Calculated values: maximum gap near the Fermi level and maximum atomic spin moment of point defects in crystals that contain germanium

Listed here are the maximum gap near the Fermi level and maximum atomic spin moment of 11 point defects in crystals that contain germanium. Each value was computed with PBE in VASP 6.6.1.

```
crystal,crystal structure,defect,max. gap near the Fermi level (eV),max. spin moment of an atom (μB)
Si5GeN8,I-4,"Al-doped, cell of 56 atoms",3.325,0.1
Ge2SiN4,I-42d,"Al-doped, cell of 28 atoms",2.337,0.1
ZrHfGe2O8,I-4,"Ga-doped, cell of 24 atoms",3.921,0.1
Cs2GeCl6,Fm-3m,"Al-doped, cell of 36 atoms",2.900,0.1
MgZnGe2O6,R3,"Mg-on-Ge antisite (site 2 of 2), cell of 40 atoms",2.728,0.2
Si9Ge3N16,P1,"N vacancy (site 3 of 16), cell of 27 atoms",1.431,0.2
MgGeN2,R-3m,"Ag-doped, cell of 28 atoms",1.300,0.2
Mg2GeSnO6,R3,"Mg vacancy (site 1 of 2), cell of 39 atoms",2.815,0.3
GeC3,P-4m2,"F interstitial, cell of 33 atoms",0.531,0.3
ZnCdGe2O6,R3,"Ge vacancy (site 1 of 2), cell of 39 atoms",1.132,0.4
GeO2,P4_2/mnm,"F interstitial, cell of 25 atoms",1.177,0.5
```

At 3.921 eV, the maximum gap near the Fermi level of Ga-doped ZrHfGe2O8 is the largest here. The maximum gap near the Fermi level of the F interstitial in GeC3, 0.531 eV, is the smallest. A larger maximum gap near the Fermi level goes with a smaller maximum atomic spin moment in most cases here. One exception is the Mg vacancy in Mg2GeSnO6 against the N vacancy in Si9Ge3N16. The Mg vacancy in Mg2GeSnO6 has the larger maximum gap near the Fermi level (2.815 eV against 1.431 eV), but its maximum atomic spin moment is larger: 0.3 μB against 0.2 μB.